Calculated lattice parameter c, density and mean nearest-neighbour distance for crystals of space group P31m

The table holds the lattice parameter c, density and mean nearest-neighbour distance of 6 crystals of space group P31m. All values are my own calculations with SevenNet-0+D3(BJ), run in SevenNet.

```
crystal      c (Å)  density (g/cm³)  mean nearest-neighbour distance (Å)
ZnCd5O6     5.7121            6.339                               2.1149
Al2Ga3InN6  5.1879            5.469                               1.9322
AlGa3In2N6  5.3324            6.027                               1.9560
Al6Sb3AsP2  6.8483            3.738                               2.4413
Al6Sb3As2P  6.8849            3.894                               2.4543
SiGe2Pb3C6  5.7798            8.125                               2.0311
```

On the whole, the mean nearest-neighbour distance is larger where the lattice parameter c is larger. SiGe2Pb3C6 does not fit this: its lattice parameter c is larger than that of ZnCd5O6 (5.7798 Å against 5.7121 Å), yet its mean nearest-neighbour distance is smaller (2.0311 Å against 2.1149 Å). Al6Sb3As2P has the largest mean nearest-neighbour distance in the table, 2.4543 Å, and Al2Ga3InN6 the smallest, 1.9322 Å.